The table below gives mean nearest-neighbour distance, formation energy, bulk modulus and shear modulus for 11 crystals that contain antimony, all calculated with PET-OMat-S using UPET.

| crystal | structure | mean nearest-neighbour distance (Å) | formation energy (eV/atom) | bulk modulus (GPa) | shear modulus (GPa) |
|---|---|---|---|---|---|
| Ta3Nb3Sb2 | R32 | 2.7366 | -0.171 | 165 | 66.78 |
| MnNi2Sb | P4_2/mmc | 2.5917 | 0.005 | 121 | 30.09 |
| Y2Pd2BiSb | R3m | 2.8558 | -1.021 | 82 | 41.31 |
| LaNiSb | half-Heusler | 2.8658 | -0.855 | 82 | 38.50 |
| CrCoSb4 | Fdd2 | 2.6033 | -0.007 | 68 | 43.98 |
| GaInSbN | R3m | 2.2108 | 0.111 | 59 | 21.14 |
| ZnSiSbAs | I2_12_12_1 | 2.4941 | -0.047 | 56 | 34.67 |
| GaIn4Sb2As3 | R3m | 2.6735 | -0.182 | 44 | 23.23 |
| AlGaIn4Sb4As2 | Cm | 2.6523 | -0.154 | 43 | 22.85 |
| AlIn4Sb4As | P1 | 2.6982 | -0.145 | 41 | 21.23 |
| Na3SbSe3S | R3m | 2.6217 | -0.744 | 18 | 6.96 |

Of all entries, LaNiSb has the largest mean nearest-neighbour distance, at 2.8658 Å, and GaInSbN has the smallest, at 2.2108 Å. Sorting by mean nearest-neighbour distance puts the crystals roughly, but not exactly, in order of falling formation energy. AlIn4Sb4As does not fit the trend. Compared with Na3SbSe3S, its mean nearest-neighbour distance is larger (2.6982 Å against 2.6217 Å), while its formation energy is higher (-0.145 eV/atom against -0.744 eV/atom). I would not tell CrCoSb4 and Na3SbSe3S apart by mean nearest-neighbour distance (2.6033 Å and 2.6217 Å), but their formation energy values, -0.007 eV/atom and -0.744 eV/atom, differ clearly.